The table below lists the lattice parameter a and formation energy of 7 crystals of space group P-4m2 that contain lead, as calculated with PBE in CP2K 2026.2.

| crystal | a (Å) | formation energy (eV/atom) |
|---|---|---|
| KNaPbN2 | 4.153 | 0.524 |
| SiGe2Pb | 4.225 | 0.212 |
| Ge6SnPb5 | 4.542 | 0.209 |
| Ca2Sn3Pb3 | 4.894 | -0.359 |
| Ca2Pb3Sb3 | 4.855 | -0.369 |
| Ca2SnPb3Sb2 | 4.961 | -0.369 |
| Cs2Pb2Br3Cl3 | 5.911 | -1.502 |

The two properties tend to move in opposite directions: where the lattice parameter a is larger, the formation energy is usually lower. One exception is Ca2Sn3Pb3 compared with Ca2Pb3Sb3. Although the lattice parameter a of Ca2Sn3Pb3 is larger, at 4.894 Å against 4.855 Å, its formation energy of -0.359 eV/atom is higher than the -0.369 eV/atom of Ca2Pb3Sb3. The largest lattice parameter a in this set belongs to Cs2Pb2Br3Cl3 (5.911 Å), and the smallest lattice parameter a belongs to KNaPbN2 (4.153 Å).